The following table gives distance to the site's neighbours, maximum gap near the Fermi level and change in volume per atom for 13 point defects in crystals that contain indium. The values were obtained with PBEsol, as implemented in VASP 6.6.1.

| crystal | crystal structure | defect | mean distance to neighbours (Å) | max. gap near the Fermi level (eV) | change in volume (%) |
|---|---|---|---|---|---|
| Al2InSb3 | P3m1 | 16.7% Zn | 2.599 | 0.37 | -1.7 |
| InTlSe2 | I4/mcm | 12.5% Mg | 3.288 | 0.89 | -0.3 |
| AlInAsP | P3m1 | 11.1% Se, +1% biaxial strain in the (0001) plane | 2.635 | 1.05 | 0.4 |
| In2S3 | Cc | 12.5% Mg | 2.453 | 0.66 | 0.4 |
| Ga3InO6 | R3 | Mg-doped, cell of 40 atoms | 2.094 | 2.27 | 0.6 |
| InAlN2 | P3m1 | Ge-doped, −0.75% biaxial strain in the (0001) plane, cell of 32 atoms | 1.952 | 0.25 | 0.9 |
| Ga2InP3 | I-4m2 | 16.7% Si | 2.473 | 0.62 | 1.1 |
| Sc2InN3 | C2/m | 16.7% Pb | 2.392 | 0.86 | 1.4 |
| Al2Ga3InP6 | Pmm2 | Cd-doped, cell of 24 atoms | 2.508 | 1.11 | 1.5 |
| AlGa2In3P6 | P3m1 | Pb-doped, cell of 36 atoms | 2.699 | 0.26 | 2.3 |
| AlGa2In2N5 | Imm2 | 20% C | 2.077 | 0.53 | 2.5 |
| AlInO3 | R32 | S-doped, cell of 40 atoms | 2.279 | 1.98 | 3.4 |
| ScAlInN3 | P3m1 | 16.7% O | 2.464 | 0.26 | 3.6 |

A plot of the maximum gap near the Fermi level against the change in volume per atom would show no clear trend for this set. The largest maximum gap near the Fermi level belongs to Mg-doped Ga3InO6 (2.27 eV). The smallest belongs to Ge-doped InAlN2 (0.25 eV).